# Table of calculated density of states near the Fermi level and mean nearest-neighbour distance: films with (110) faces

Using GPAW with r2SCAN, we calculated the density of states near the Fermi level and mean nearest-neighbour distance of 9 films with (110) faces. The table summarizes the values.

| crystal | crystal structure | film | DOS within 0.2 eV of the Fermi level (states/eV per atom) | mean nearest-neighbour distance (Å) |
|---|---|---|---|---|
| VWSi2Ge2(110) | P4/mmm | 6.8 Å | 0.86 | 2.53 |
| FeSi(110) | CsCl type | 5.8 Å | 0.67 | 2.36 |
| KHg2(110) | Imma | 6.5 Å | 0.54 | 3.20 |
| NaBi(110) | P4/mmm | 19.2 Å | 0.43 | 3.29 |
| CoNiSiGe(110) | Pmm2 | 8.9 Å | 0.58 | 2.32 |
| Ti2Rh2BiAs(110) | – | 8 Å, Bi at the surface | 0.38 | 2.51 |
| CdAg(110) | CsCl type | 9.4 Å | 0.31 | 2.90 |
| Ta(110) | bcc | 11.6 Å | 1.27 | 2.80 |
| Ti2AlCu(110) | Pmmm | 6.9 Å | 1.04 | 2.66 |

No consistent pattern links the density of states near the Fermi level to the mean nearest-neighbour distance here. The density of states near the Fermi level ranges from 0.31 states/eV per atom for CdAg(110) to 1.27 states/eV per atom for Ta(110).